**Films with (110) faces and their electron affinity, ionisation energy and band gap**

Each row of the table is one of 16 films with (110) faces. The columns give the electron affinity, ionisation energy and band gap. These are results of PBE0@PBE calculations in GPAW. The atomic positions and cells had already been relaxed with r2SCAN.

```
crystal       crystal structure             film  electron affinity (eV)  ionisation energy (eV)  band gap (eV)
HfSnS4(110)                Imma           10.3 Å                    4.52                     7.2          2.709
Al2InN3(110)             Cmc2_1           14.7 Å                    3.07                     6.6          3.546
LaSO(110)                  Cmce            5.4 Å                    1.02                     5.1          4.072
HfSiO4(110)            I4_1/amd            7.0 Å                    2.64                     9.5          6.863
KCl(110)              CsCl type            7.9 Å                    0.76                     6.9          6.161
CdSe(110)           zinc blende            4.3 Å                    3.27                     6.7          3.436
Li2SiO3(110)             Cmc2_1           14.0 Å                    0.86                     7.4          6.584
AgGaS2(110)               I-42d           18.0 Å                    3.81                     7.1          3.295
Cs2PtF6(110)              Fm-3m            6.3 Å                    2.75                     8.5          5.709
Li3ICl2(110)             I4/mmm            5.5 Å                    1.06                     7.9          6.803
AlAs(110)           zinc blende            6.0 Å                    4.51                     6.2          1.643
Rb2Se(110)         antifluorite           11.5 Å                    1.29                     4.4          3.094
SnC(110)            zinc blende  5.3 Å, H-capped                    1.76                     5.5          3.756
H4BrN(110)                P-43m           11.2 Å                    1.17                     6.8          5.681
ZnF2(110)                rutile            6.8 Å                    4.16                    10.9          6.712
RbBr(110)             rock salt            7.4 Å                    1.20                     6.6          5.388
```

HfSiO4(110) has the largest band gap, with 6.863 eV. AlAs(110) has the smallest, with 1.643 eV. As a rule, a higher ionisation energy goes with a larger band gap in this table. Not every pair follows the trend. For HfSnS4(110), the ionisation energy is 7.2 eV and the band gap is 2.709 eV. For LaSO(110), they are 5.1 eV and 4.072 eV. So HfSnS4(110) has the higher ionisation energy but the smaller band gap.